Crystals of space group Immm that contain tellurium: lattice parameter a, lattice parameter b and formation energy

For 8 crystals of space group Immm that contain tellurium, the lattice parameter a, lattice parameter b and formation energy were calculated with SevenNet-l3i5 using SevenNet 0.13.0, and the results are given below. The column for the mean atomic mass is derived from the chemical formula of each crystal.

| crystal | a (Å) | b (Å) | mean atomic mass (u) | formation energy (eV/atom) |
|---|---|---|---|---|
| Al3GaTe3Se | 5.764 | 5.811 | 77 | -0.2368 |
| Al2GaInTe3Se | 5.925 | 5.940 | 88 | -0.2261 |
| ScSbTe3 | 4.202 | 6.116 | 110 | -0.4696 |
| AlGaIn2Te3Se | 6.048 | 6.131 | 99 | -0.2633 |
| GaIn3Te3Se | 6.155 | 6.152 | 109 | -0.2981 |
| GaSbTe3 | 4.394 | 6.174 | 115 | -0.0999 |
| InSbTe3 | 4.473 | 6.304 | 124 | -0.1500 |
| BiSbTe3 | 4.467 | 6.353 | 143 | -0.0618 |

For most crystals in the table, a higher mean atomic mass is accompanied by a larger lattice parameter b. Against this tendency, the lattice parameter b of ScSbTe3 (6.116 Å) is smaller than that of AlGaIn2Te3Se (6.131 Å), even though the mean atomic mass of ScSbTe3 (110 u) is higher than that of AlGaIn2Te3Se (99 u).